# Crystals of space group Pmm2: effective electron mass and minimum direct gap

The table below lists the effective electron mass and minimum direct gap of 10 crystals of space group Pmm2, which we calculate with LDA in SIESTA. The crystal structures used here are relaxed beforehand with PBEsol.

| crystal | electron mass (mₑ) | minimum direct gap (eV) |
|---|---|---|
| Ga4SbAsP2 | 0.1 | 0.4 |
| K2NbSbO6 | 0.2 | 1.3 |
| ScTaPb2O6 | 0.3 | 2.5 |
| ScTaSn2O6 | 0.3 | 2.2 |
| Ba2TiSnO6 | 0.4 | 2.3 |
| Mg2ScTaO6 | 0.5 | 2.5 |
| ScTaGe2O6 | 0.6 | 2.9 |
| BaZr2PbO6 | 0.6 | 3.4 |
| Ba2ZrTiO6 | 0.7 | 2.7 |
| Ba2HfTiO6 | 1.6 | 2.7 |

Of all crystals in the table, BaZr2PbO6 has the largest minimum direct gap (3.4 eV) and Ga4SbAsP2 the smallest (0.4 eV). Crystals with a larger effective electron mass mostly have a larger minimum direct gap as well. Compare Ba2HfTiO6 with BaZr2PbO6: Ba2HfTiO6 has the larger effective electron mass, 1.6 mₑ against 0.6 mₑ, while its minimum direct gap of 2.7 eV is smaller than the 3.4 eV of BaZr2PbO6. On average, the minimum direct gap comes to 2.8 eV for the 4 crystals that contain barium and to 2.0 eV for the rest. Along ScTaGe2O6 2.9 eV, ScTaSn2O6 2.2 eV, ScTaPb2O6 2.5 eV, where one element moves down its group, the minimum direct gap goes up at some steps and down at others.